Density and volume per atom for a set of elemental crystals

The data cover 8 elemental crystals. For each one the table gives the density and volume per atom. We calculated them with PBE, using CP2K.

\begin{tabular}{lrrr}
\hline
crystal & structure & density (g/cm³) & volume per atom (Å³) \\
\hline
C & diamond & 3.52 & 5.66 \\
Y & hcp & 4.47 & 33.01 \\
Zn & P-1 & 6.96 & 15.61 \\
Bi & Cmmm & 9.72 & 35.69 \\
Pb & C2/m & 10.19 & 33.78 \\
Pb & R-3m & 10.48 & 32.83 \\
Pt & R-3m & 20.71 & 15.64 \\
Os & R-3m & 22.15 & 14.26 \\
\hline
\end{tabular}

Among these crystals, the volume per atom of Bi is largest, at 35.69 Å³. The volume per atom of C is smallest, at 5.66 Å³. The density does not follow the volume per atom in any clear way in these data. Density is the mean atomic mass divided by the volume per atom. With mass in u and volume in Å³, multiply by 1.6605 to get g/cm³.